### Computed Debye temperature, Poisson's ratio, formation energy and shear modulus for crystals of space group C2 that contain selenium

Each of the 10 crystals of space group C2 that contain selenium below appears with its Debye temperature, Poisson's ratio, formation energy and shear modulus. The values come from calculations with PBEsol in the unnamed plane-wave code.

| crystal | elastic Debye temperature (K) | Poisson's ratio | formation energy (eV/atom) | shear modulus (GPa) |
|---|---|---|---|---|
| ZnAu2SiSe2S2 | 200.25 | 0.34 | -0.2806 | 19.0 |
| AlGa2Ag3Se6 | 210.07 | 0.36 | -0.4318 | 18.1 |
| AlAgSiTe2Se2 | 214.71 | 0.27 | -0.3374 | 19.2 |
| Ga2CuAgTe2Se2 | 221.08 | 0.33 | -0.3079 | 22.4 |
| Li2In2SeS3 | 237.76 | 0.32 | -0.9251 | 15.5 |
| ZnAg2SiSe2S2 | 238.72 | 0.36 | -0.4032 | 20.1 |
| ScPSe2S2 | 241.66 | 0.27 | -0.7698 | 15.2 |
| Ga2Cu2Se3S | 298.32 | 0.31 | -0.4952 | 32.5 |
| ZnCu2SiSe2S2 | 329.25 | 0.32 | -0.4851 | 33.5 |
| Li2Al2SeS3 | 347.84 | 0.31 | -1.2310 | 20.2 |

The Debye temperature and the formation energy mostly move in opposite directions in this table. ZnCu2SiSe2S2 and Li2In2SeS3 run against this trend: ZnCu2SiSe2S2 has the higher Debye temperature (329.25 K against 237.76 K), yet its formation energy is higher, -0.4851 eV/atom against -0.9251 eV/atom.